# Density, formation energy and volume per atom in crystals of space group I4/mmm that contain molybdenum

For 6 crystals of space group I4/mmm that contain molybdenum, the density, formation energy and volume per atom given below were calculated with PBEsol, using the unnamed code. Values of the mean atomic mass were not calculated but follow from the composition stated in the formula.

| crystal | mean atomic mass (u) | density (g/cm³) | formation energy (eV/atom) | volume per atom (Å³) |
|---|---|---|---|---|
| MoPb2 | 170.1 | 13.130 | 0.597 | 21.5 |
| W3Mo2 | 148.7 | 15.884 | −0.007 | 15.5 |
| Pd2Mo | 102.9 | 11.542 | 0.027 | 14.8 |
| VMo2 | 80.9 | 9.290 | −0.128 | 14.5 |
| Ti6TaCu4Mo | 68.2 | 7.692 | −0.045 | 14.7 |
| Ba2MoO4 | 62.1 | 6.828 | −2.554 | 15.1 |

- Of the crystals listed, MoPb2 has the highest formation energy (0.597 eV/atom) and Ba2MoO4 the lowest (−2.554 eV/atom).
- A higher formation energy tends to accompany a higher mean atomic mass, though not in every case.
- Contrary to this tendency, the mean atomic mass of Pd2Mo (102.9 u) is lower than that of W3Mo2 (148.7 u), even though the formation energy of Pd2Mo (0.027 eV/atom) is higher than that of W3Mo2 (−0.007 eV/atom).